# Mean nearest-neighbour distance and density for a set of crystals of space group Pmm2

This table holds calculated mean nearest-neighbour distance and density for 9 crystals of space group Pmm2. The method is PBE, the program VASP. The formula alone fixes the mean atomic mass, so it is not a result of the calculations.

| crystal | mean nearest-neighbour distance (Å) | density (g/cm³) | mean atomic mass (u) |
|---|---|---|---|
| Ag6SnSb | 2.9814 | 9.4 | 110.96 |
| In6AsP5 | 2.5872 | 4.7 | 76.56 |
| MnFe2CoPt8 | 2.7007 | 16.9 | 148.85 |
| InB3Sb4 | 2.3745 | 6.0 | 79.29 |
| BaPbAsI | 3.0627 | 4.4 | 136.59 |
| Lu2Zn3In3 | 2.9471 | 8.7 | 111.32 |
| AlBiO3 | 2.0197 | 7.3 | 56.79 |
| Y2ScAlN4 | 2.1029 | 4.4 | 38.22 |
| Ba2ScTaO6 | 2.1742 | 6.8 | 59.66 |

As a rule, where the mean nearest-neighbour distance is larger, the mean atomic mass is higher too. One exception is Ag6SnSb. Its mean nearest-neighbour distance is larger than that of MnFe2CoPt8, 2.9814 Å against 2.7007 Å, but its mean atomic mass is lower, 110.96 u against 148.85 u. BaPbAsI has the largest mean nearest-neighbour distance, 3.0627 Å, and AlBiO3 the smallest, 2.0197 Å.

Such calculations leave open whether all of these crystals can be made. Several exist only on paper.